Here the calculated shortest interatomic distances are shown for 8 crystals of space group Fm-3m. The values come from r2SCAN calculations carried out in the unnamed code. Unlike the other columns, the mean atomic mass needs no calculation, since it is fixed by the formula alone.

```
crystal    shortest distance (Å)  mean atomic mass (u)
K2PtH6                      1.64                 31.04
Rb2TlRhF6                   1.99                 59.22
K2NaYF6                     2.15                 30.41
KRb2TlF6                    2.16                 52.84
Be2Si                       2.29                 15.37
NiSi2                       2.33                 38.29
Mg2Si                       2.74                 25.56
Ca2Si                       3.10                 36.08
```

For these crystals, the shortest interatomic distance does not follow the mean atomic mass in any clear way. The series Be2Si 2.29 Å, Mg2Si 2.74 Å, Ca2Si 3.10 Å differs only in one element, taken further down the same group each time. Along it, the shortest interatomic distance increases at every step.